Calculations with PET-OMat-S in UPET gave the lattice parameter b, lattice parameter a and bulk modulus of 6 crystals of space group Fddd shown in the table.

\begin{tabular}{lrrr}
\hline
crystal & b (Å) & a (Å) & bulk modulus (GPa) \\
\hline
Al2Co & 8.84 & 4.703 & 111.5 \\
TiSi2 & 8.25 & 4.805 & 134.5 \\
Al2Ru & 8.07 & 4.729 & 164.1 \\
TaSi2 & 8.41 & 4.844 & 179.1 \\
VPdPt & 7.55 & 5.526 & 207.4 \\
RuB2 & 6.74 & 3.976 & 290.6 \\
\hline
\end{tabular}

Among the crystals listed, bulk modulus is highest for RuB2 and lowest for Al2Co, with 290.6 GPa and 111.5 GPa respectively. The data show a general tendency for bulk modulus to fall as lattice parameter b rises. TaSi2 and TiSi2 do not follow this tendency. The lattice parameter b of TaSi2 is larger (8.41 Å vs. 8.25 Å), yet its bulk modulus is higher than that of TiSi2 (179.1 GPa vs. 134.5 GPa).